# Table of volume per atom and band gap for crystals of space group P312

Here are 7 crystals of space group P312 with their volume per atom and band gap. Every value comes from an r2SCAN calculation run in GPAW.

<table>
<tr><th>crystal</th><th>volume per atom (Å³)</th><th>band gap (eV)</th></tr>
<tr><td>HfCdMoO6</td><td>12.722</td><td>2.5</td></tr>
<tr><td>Al7Pt3WMo</td><td>15.036</td><td>0.0</td></tr>
<tr><td>TaAl10W</td><td>15.536</td><td>0.0</td></tr>
<tr><td>HfGeO4</td><td>25.388</td><td>5.0</td></tr>
<tr><td>ZnSnPbCl6</td><td>26.615</td><td>1.9</td></tr>
<tr><td>KNaMnCl6</td><td>27.948</td><td>1.7</td></tr>
<tr><td>CdSnPbCl6</td><td>28.544</td><td>2.2</td></tr>
</table>

Knowing the band gap of a crystal here tells you little about its volume per atom. The 3 crystals that contain chlorine have a mean volume per atom of 27.702 Å³, compared with 17.171 Å³ for the rest. No crystal in the table exceeds the volume per atom of CdSnPbCl6, at 28.544 Å³, and none falls below that of HfCdMoO6, at 12.722 Å³.